Crystals of two elements: Debye temperature and mean nearest-neighbour distance

Listed below are 10 crystals of two elements together with their Debye temperature and mean nearest-neighbour distance. The values come from PBE calculations performed in the unnamed code.

| crystal | elastic Debye temperature (K) | mean nearest-neighbour distance (Å) |
|---|---|---|
| HfO2 (rutile) | 473.2 | 2.1044 |
| GeO2 (P3_221) | 342.6 | 1.7673 |
| Ge7C (P-43m) | 367.2 | 2.2561 |
| SnAs (rock salt) | 259.0 | 2.9018 |
| WMo (Cmme) | 400.9 | 2.7426 |
| SnTe (rock salt) | 216.4 | 3.2046 |
| TaN (rock salt) | 404.0 | 2.2084 |
| MnTe2 (Pa-3) | 214.1 | 2.7537 |
| Ag2O (CdI2 type) | 218.3 | 2.3395 |
| YPb3 (Cu3Au type) | 107.1 | 3.4640 |

The mean nearest-neighbour distances range from 1.7673 Å for GeO2 to 3.4640 Å for YPb3. The mean nearest-neighbour distances and Debye temperatures broadly run against each other: where the mean nearest-neighbour distance is larger, the Debye temperature is mostly lower. A case that does not fit is the comparison of WMo (mean nearest-neighbour distance 2.7426 Å, Debye temperature 400.9 K) with GeO2 (mean nearest-neighbour distance 1.7673 Å, Debye temperature 342.6 K), where the larger mean nearest-neighbour distance is accompanied by a higher Debye temperature. For WMo the mean nearest-neighbour distance is 2.7426 Å and the Debye temperature 400.9 K. For MnTe2 the values are 2.7537 Å and 214.1 K, so only the Debye temperature differs appreciably.